### Calculated ionisation energy and band gap for films with (010) faces

Using VASP 6.6.1 with TPSS, the ionisation energy and band gap were calculated for 12 films with (010) faces. The table shows the results. The crystal structures were relaxed beforehand with r2SCAN, a different method from the one used for these values.

```
crystal        crystal structure    film  ionisation energy (eV)  band gap (eV)
RbK2Cl3(010)                Immm   6.4 Å                    6.15            5.2
Li5AlO4(010)                Pmmn   6.4 Å                    4.73            3.3
MgZn2Se3(010)               Imm2   6.1 Å                    6.14            2.4
GeSnO4(010)                 Cmmm   6.6 Å                    7.71            1.6
Cd2TeSe(010)              Pmn2_1   8.9 Å                    5.50            1.5
Cd3SeS2(010)                Imm2  18.8 Å                    5.78            1.3
In3SbAsP(010)               Imm2   4.4 Å                    4.76            1.1
Pb5Se2S3(010)               Immm   9.2 Å                    4.47            1.0
CdSb(010)                   Pbca   8.3 Å                    4.46            0.7
Al2InSb3(010)               Imm2  20.0 Å                    4.72            0.6
Sn3Te2Se(010)               C2/m  13.1 Å                    4.46            0.6
CaLiN(010)                  Pnma   3.6 Å                    2.28            0.3
```

A larger band gap mostly goes with a higher ionisation energy in this table. Li5AlO4(010) goes against this tendency. Its band gap is larger than that of Cd3SeS2(010) (3.3 eV against 1.3 eV), yet its ionisation energy, 4.73 eV, is lower than the 5.78 eV of Cd3SeS2(010). RbK2Cl3(010) has the largest band gap in the table, 5.2 eV, and CaLiN(010) the smallest, 0.3 eV.